### Properties of point defects in crystals that contain iron: defect formation energy and maximum shift of a host atom

This table collects calculated defect formation energy and maximum shift of a host atom for 7 point defects in crystals that contain iron. All values come from SevenNet-l3i5 calculations carried out in SevenNet.

\begin{tabular}{lrrrr}
\hline
crystal & crystal structure & defect & defect formation energy (eV) & max. shift of a host atom (Å) \\
\hline
FeNi & P4/mmm & C interstitial, −4.5\% biaxial strain in the (001) plane, cell of 33 atoms & 1.01 & 0.155 \\
VFe2Sn & Heusler & V vacancy, cell of 31 atoms & 1.26 & 0.078 \\
FeCo3 & Cu3Au type & Co vacancy, cell of 31 atoms & 1.45 & 0.049 \\
KFeSe2 & C2/c & K vacancy, cell of 31 atoms & 2.19 & 0.195 \\
Fe2PdPt & I4/mmm & Pt vacancy, cell of 31 atoms & 2.47 & 0.214 \\
SrFe2As2 & I4/mmm & As vacancy, cell of 24 atoms & 2.81 & 0.234 \\
ThFe2SiC & Cmcm & Th-on-Fe antisite, cell of 30 atoms & 3.17 & 0.733 \\
\hline
\end{tabular}

There is a general tendency for the maximum shift of a host atom to be larger in crystals with a higher defect formation energy. The tendency does not hold for the Co vacancy in FeCo3 and the C interstitial in FeNi. With a defect formation energy of 1.45 eV, the Co vacancy in FeCo3 exceeds the C interstitial in FeNi (1.01 eV), while its maximum shift of a host atom of 0.049 Å is smaller than the 0.155 Å of the C interstitial in FeNi. No crystal in the table exceeds the defect formation energy of the Th-on-Fe antisite in ThFe2SiC, which is 3.17 eV, and none falls below that of the C interstitial in FeNi, which is 1.01 eV.

The energies given are for neutral defects, with atoms added or removed by exchange with the pure elements.